# Gap between filled and empty levels, distance to the site's neighbours and change in volume per atom of calcium-doped crystals

For 8 calcium-doped crystals, the gap between filled and empty levels, distance to the site's neighbours and change in volume per atom were calculated with r2SCAN using VASP and are given below.

| crystal | crystal structure | defect | gap between filled and empty levels (eV) | mean distance to neighbours (Å) | change in volume (%) |
|---|---|---|---|---|---|
| LaNbO4 | I4_1/a | Ca-doped, cell of 24 atoms | 0.0 | 2.4868 | −1.5 |
| SnO2 | P4_2/mnm | Ca-doped, cell of 24 atoms | 0.0 | 2.2492 | 3.7 |
| YGa2InN4 | I-4 | Ca-doped, cell of 32 atoms | 0.0 | 2.3253 | 0.2 |
| Mg2Ge | antifluorite | Ca-doped, cell of 24 atoms | 0.6 | 2.8403 | 2.8 |
| Mg2Si | antifluorite | Ca-doped, cell of 24 atoms | 0.6 | 2.8332 | 2.7 |
| BaTiO3 | P4mm | Ca-doped, cell of 40 atoms | 2.3 | 2.8056 | −1.2 |
| Sr2GeS4 | P2_1/m | Ca-doped, cell of 28 atoms | 2.8 | 2.9928 | −0.9 |
| BaH2 | Pnma | Ca-doped, cell of 24 atoms | 3.1 | 2.6418 | −4.6 |

In most cases, the gap between filled and empty levels is larger where the distance to the site's neighbours is larger. The tendency is not followed by Ca-doped Mg2Ge and Ca-doped BaH2. Although the distance to the site's neighbours of Ca-doped Mg2Ge is larger (2.8403 Å against 2.6418 Å), its gap between filled and empty levels is smaller than that of Ca-doped BaH2 (0.6 eV against 3.1 eV). Ca-doped Mg2Si and Ca-doped BaTiO3 are nearly alike in distance to the site's neighbours (2.8332 Å and 2.8056 Å) yet differ clearly in gap between filled and empty levels (0.6 eV and 2.3 eV).